## Results for crystals of two elements: Fermi velocity and degree of spin polarisation near the Fermi level

The table below covers 12 crystals of two elements. Its columns give the Fermi velocity and degree of spin polarisation near the Fermi level. None of these values was measured. They come from PBE calculations in GPAW.

\begin{tabular}{lrrr}
\hline
crystal & structure & mean Fermi velocity (×10⁵ m/s) & degree of spin polarisation (\%) \\
\hline
ZrV & Cmmm & 3.318 & 9.45 \\
CrSi2 & fluorite & 4.842 & 6.50 \\
CoCu & NiAs type & 3.511 & 63.39 \\
FeCo3 & P4/mmm & 3.101 & 66.91 \\
MnBi & NiAs type & 5.440 & 5.80 \\
FeSe & rock salt & 2.405 & 74.73 \\
TiW & P4/mmm & 3.939 & 0.63 \\
CoRu & C2/m & 3.093 & 8.15 \\
MnNi3 & Pmmm & 2.083 & 23.85 \\
CoCu & R-3m & 3.623 & 63.53 \\
FePd & WC type & 3.208 & 71.04 \\
CrTe & rock salt & 6.938 & 92.56 \\
\hline
\end{tabular}

The degree of spin polarisation near the Fermi level and the Fermi velocity do not follow each other in any clear way in this set. CrTe has the highest Fermi velocity in the table, at 6.938 ×10⁵ m/s. MnNi3 has the lowest Fermi velocity, at 2.083 ×10⁵ m/s.